# Electron affinity and ionisation energy for single layers that contain sulfur

Listed: electron affinity and ionisation energy of 12 single layers that contain sulfur. All values were calculated with rev-vdW-DF2 in VASP. Geometries: relaxed earlier with PBEsol.

```
crystal     electron affinity (eV)  ionisation energy (eV)
Sb2As2Te5S                   4.377                    4.77
Bi2Sb2Te5S                   4.567                    5.21
NbReW2S8                     4.587                    5.72
NbReWMoS8                    4.613                    5.80
NbReMo2S8                    4.627                    5.82
CrPS4                        5.185                    5.82
ZrHf2S6                      5.373                    6.49
CrSBr                        5.437                    5.90
Hf2SnS6                      5.620                    6.68
Hf2TiS6                      5.716                    6.27
Zr2TiS6                      5.739                    6.30
ZrTiSnS6                     5.760                    6.50
```

As a rule, the electron affinity rises with the ionisation energy in this table. Against the tendency, the electron affinity of ZrHf2S6 is smaller than that of Hf2TiS6 (5.373 eV against 5.716 eV), although ZrHf2S6 has the higher ionisation energy (6.49 eV against 6.27 eV).